### Minimum direct gaps across a set of crystals that contain nitrogen

We calculated the minimum direct gaps of 6 crystals that contain nitrogen with PBE+D3, running the calculations in CP2K 2026.2. The table gathers the results. The geometry of each crystal comes from an earlier relaxation with PBEsol, a separate method. Unlike the other values, the mean atomic mass is simply worked out from the formula of each crystal.

| crystal | structure | minimum direct gap (eV) | mean atomic mass (u) |
|---|---|---|---|
| MgZnSi2N4 | P2_1 | 4.1 | 25.2 |
| Ga3AlN4 | P3m1 | 2.3 | 36.5 |
| AlGa2N3 | P3m1 | 2.3 | 34.7 |
| InAlN2 | Pna2_1 | 1.7 | 42.5 |
| InAlN2 | P3m1 | 1.0 | 42.5 |
| Al2GaIn3N6 | Cm | 0.7 | 46.0 |

Scanning the minimum direct gap column, you will find the largest value for MgZnSi2N4, at 4.1 eV, and the smallest for Al2GaIn3N6, at 0.7 eV. A crystal with a higher mean atomic mass will, more often than not, have a smaller minimum direct gap. A mean minimum direct gap of 1.1 eV for the 3 crystals that contain indium stands against 2.9 eV for all the others.